We calculated the Young's modulus, elastic constant C13, volume per atom and elastic constant C33 of 10 crystals of space group I-4m2 with SevenNet-l3i5, using SevenNet 0.13.0. The results are listed below.

```
crystal	Young's modulus (GPa)	C13 (GPa)	volume per atom (Å³)	C33 (GPa)
Zr2HfNbN4	286.43	149.4	11.79	488.9
ZrHfGe2O8	219.35	134.5	12.00	421.2
Co2PtIr	220.72	222.1	13.04	382.4
CoCuPt2	131.03	184.3	13.66	283.2
AlCuPt2	83.64	151.9	14.41	227.8
AlCoNiCu	171.99	173.5	11.57	224.0
ScCu2IN2	79.92	94.9	14.57	161.2
TaVO4	125.08	96.9	12.77	144.7
AlGa2P3	102.62	60.8	20.80	113.2
Si2Ge3Pb	64.66	53.7	25.31	89.7
```

There is a tendency for the Young's modulus to be lower when the volume per atom is larger. Co2PtIr and AlCoNiCu run counter to this tendency. The volume per atom of Co2PtIr (13.04 Å³) exceeds that of AlCoNiCu (11.57 Å³), whereas the Young's modulus of Co2PtIr (220.72 GPa) is higher than that of AlCoNiCu (171.99 GPa). The volume per atom is largest for Si2Ge3Pb, at 25.31 Å³, and smallest for AlCoNiCu, at 11.57 Å³.